Calculated distance to the site's neighbours, maximum gap near the Fermi level, maximum atomic spin moment and change in volume per atom for point defects in crystals that contain sulfur

Listed below are 13 point defects in crystals that contain sulfur. Their distance to the site's neighbours, maximum gap near the Fermi level, maximum atomic spin moment and change in volume per atom were calculated in the unnamed plane-wave code with r2SCAN.

| crystal | crystal structure | defect | mean distance to neighbours (Å) | max. gap near the Fermi level (eV) | max. spin moment of an atom (μB) | change in volume (%) |
|---|---|---|---|---|---|---|
| Li2S | antifluorite | Zn-doped, cell of 48 atoms | 2.60 | 3.171 | 0.25 | 1.51 |
| Ge2Se3S | C2 | 16.7% As | 2.44 | 0.630 | 0.34 | -2.40 |
| SnS2 | Fd-3m | Mo-doped, cell of 48 atoms | 2.47 | 0.459 | 1.45 | -0.25 |
| ZnS | zinc blende | 3.7% Rh | 2.38 | 1.033 | 1.73 | 0.25 |
| K2SeS2 | Cmc2_1 | P-doped, cell of 30 atoms | 2.09 | 0.978 | 0.21 | 0.27 |
| Mg2Zn3S5 | R3m | Sb-doped, cell of 40 atoms | 2.71 | 1.307 | 0.24 | 1.67 |
| Ga2S3 | Cc | Sb-doped, cell of 40 atoms | 2.59 | 1.224 | 0.32 | 2.11 |
| Zn4SeS3 | P-43m | Ga-doped, cell of 32 atoms | 2.49 | 1.700 | 0.20 | 1.28 |
| MgS | P6_3mc | Ag-doped, cell of 32 atoms | 2.52 | 3.252 | 0.22 | 0.30 |
| AlGaAg2S4 | I-4 | Co-doped, cell of 40 atoms | 2.24 | 0.638 | 2.49 | -0.52 |
| MnS | I-4m2 | Zn-doped, cell of 32 atoms | 2.34 | 2.171 | 4.14 | -0.38 |
| HfSn3S8 | R-3m | Sb-doped, cell of 48 atoms | 2.87 | 0.287 | 0.23 | 1.66 |
| Cu2SiS3 | Cmc2_1 | Cd-doped, cell of 36 atoms | 2.53 | 0.545 | 0.21 | 2.54 |

Ag-doped MgS tops the table in maximum gap near the Fermi level with 3.252 eV, and Sb-doped HfSn3S8 comes last with 0.287 eV. Here, knowing change in volume per atom says little about maximum gap near the Fermi level.